**Results for crystals of two elements: volume per atom and phonon-limited resistivity at 300 K**

The following table contains calculated values of the volume per atom and phonon-limited resistivity at 300 K for 17 crystals of two elements. The calculations were performed in the unnamed code with r2SCAN.

| crystal | structure | volume per atom (Å³) | resistivity from phonons at 300 K (μΩ cm) |
|---|---|---|---|
| ScH2 | fluorite | 9.00 | 14.9 |
| Pt3Ir | P4/mmm | 15.03 | 13.0 |
| TaB2 | I4_1/amd | 9.10 | 9.2 |
| NbH2 | fluorite | 7.83 | 13.2 |
| CuPt3 | Cmmm | 14.46 | 6.1 |
| Li3Zn2 | R-3m | 14.94 | 14.5 |
| LaNi2 | cubic Laves | 16.29 | 33.6 |
| MoN | WC type | 10.07 | 22.9 |
| Nb2C | P-31m | 14.05 | 37.5 |
| V5Al | Cmmm | 13.57 | 57.6 |
| TaRe2 | CdI2 type | 15.69 | 14.5 |
| Al7Ag | Cmmm | 16.19 | 5.8 |
| Cu7Si | Fm-3m | 11.51 | 6.3 |
| MoC | WC type | 10.34 | 8.5 |
| Al5W | R32 | 15.12 | 18.3 |
| LuH2 | fluorite | 10.37 | 14.0 |
| ScPd3 | Cu3Au type | 15.69 | 11.3 |

Within this set of crystals, the volume per atom shows no evident dependence on the phonon-limited resistivity at 300 K. The highest phonon-limited resistivity at 300 K in the table belongs to V5Al (57.6 μΩ cm). The lowest belongs to Al7Ag (5.8 μΩ cm).